Crystals of space group R-3 and their density and mean nearest-neighbour distance

The following table contains calculated values: the density and mean nearest-neighbour distance of 10 crystals of space group R-3, obtained with PET-OMat-S in UPET. Unlike the other columns, the mean atomic mass is not calculated but taken from the formula.

```
crystal,density (g/cm³),mean atomic mass (u),mean nearest-neighbour distance (Å)
V2Te3,6.4,97,2.7567
LaSn2BiO6,6.4,68,2.2159
TiAlBi2O6,8.2,59,2.0451
KTaO3,5.6,54,2.0968
PdPtF6,6.2,52,2.0029
CoSnO3,6.4,45,2.0690
InCuC2O6,4.5,30,1.4891
CaZnC2O6,3.4,23,1.4923
Li3FeF6,2.9,19,1.9346
Li16Nb2N8O,2.7,16,2.0131
```

V2Te3 shows the largest mean nearest-neighbour distance in the table (2.7567 Å), while the smallest belongs to InCuC2O6 (1.4891 Å). As the mean nearest-neighbour distance increases, the mean atomic mass mostly increases too. Not every pair follows this pattern. For Li16Nb2N8O the mean nearest-neighbour distance is 2.0131 Å and for InCuC2O6 it is 1.4891 Å, so Li16Nb2N8O has the larger mean nearest-neighbour distance, yet the mean atomic mass of Li16Nb2N8O, 16 u, is lower than the 30 u of InCuC2O6. Although the mean nearest-neighbour distance is almost equal for TiAlBi2O6 (2.0451 Å) and Li16Nb2N8O (2.0131 Å), the mean atomic mass differs markedly, at 59 u against 16 u.